For 6 crystals of two elements, density, shear modulus and volume per atom were calculated with PET-OMat-S using UPET 0.3.1 and are tabulated below.

| crystal | density (g/cm³) | shear modulus (GPa) | volume per atom (Å³) |
|---|---|---|---|
| Mn3Co4 (R-3m) | 9.22 | 139.5 | 10.30 |
| ZnCo (CsCl type) | 8.64 | 55.5 | 11.95 |
| Cr5W3 (Cmm2) | 12.45 | 124.5 | 13.53 |
| VMo3 (Fm-3m) | 9.28 | 92.3 | 15.15 |
| Au7Mo (Fm-3m) | 17.06 | 15.1 | 17.94 |
| BaGa2 (P6/mmm) | 5.20 | 20.5 | 29.47 |

In most cases a crystal with a larger volume per atom has a lower shear modulus. The trend does not hold for Cr5W3 and ZnCo. Cr5W3 has the larger volume per atom, 13.53 Å³ against 11.95 Å³, but its shear modulus is higher, 124.5 GPa against 55.5 GPa. The highest shear modulus belongs to Mn3Co4, at 139.5 GPa. The lowest shear modulus belongs to Au7Mo, at 15.1 GPa.